Results for crystals of space group Fm-3m that contain chlorine, band gap and volume per atom

The table below lists band gap and volume per atom for 8 crystals of space group Fm-3m that contain chlorine, all calculated with PBE in VASP. As a rule, PBE underestimates band gaps compared with measurement. With PBE, volumes tend to be slightly too large, and densities correspondingly slightly too low.

```
crystal    band gap (eV)  volume per atom (Å³)
NaYCl6               0.0                 39.17
LaScCl6              3.4                 36.86
CaPtCl6              1.2                 32.76
MgCl6                0.0                 29.48
SeBr2Cl6             0.0                 28.41
RbK15Cl16            4.8                 28.29
Ca2BeCl6             3.6                 21.19
YCu6ClO8             0.0                 12.54
```

There's no obvious connection between band gap and volume per atom in these numbers.